**Point defects in crystals that contain yttrium: change in volume per atom and density of states near the Fermi level**

We calculated the change in volume per atom and density of states near the Fermi level of 10 point defects in crystals that contain yttrium. The method was PBE, and the program was the unnamed code.

```
crystal,crystal structure,defect,change in volume (%),DOS within 0.4 eV of the Fermi level (states/eV per atom)
Y2BiO2,I4/mmm,25% S,10.34,0.2
Y3ScCu4,Im-3m,"Ca-doped, cell of 32 atoms",1.45,0.7
LaY,P3m1,4.17% K,0.77,1.6
GdYSb2,R-3m,"Ca-doped, cell of 28 atoms",0.56,0.3
YGa5Co,P4/mmm,"Ni-doped, cell of 28 atoms",0.43,0.4
YZr2Ti,P3m1,4.17% Lu,0.41,1.3
YNi5,P6/mmm,"Ca-doped, cell of 36 atoms",0.19,1.1
Y2ZnPt,P4/mmm,10% Ga,-0.16,0.6
Ba2YCu3O8,P4/mmm,"Eu-doped, cell of 28 atoms",-1.21,0.5
YAuGe,P6_3mc,"Hf-doped, cell of 24 atoms",-1.54,0.3
```

The density of states near the Fermi level of LaY with 4.17% K is the highest in this set, at 1.6 states/eV per atom. At the other end, Y2BiO2 with 25% S has a density of states near the Fermi level of 0.2 states/eV per atom. Within this set, the change in volume per atom does not follow the density of states near the Fermi level in any evident way.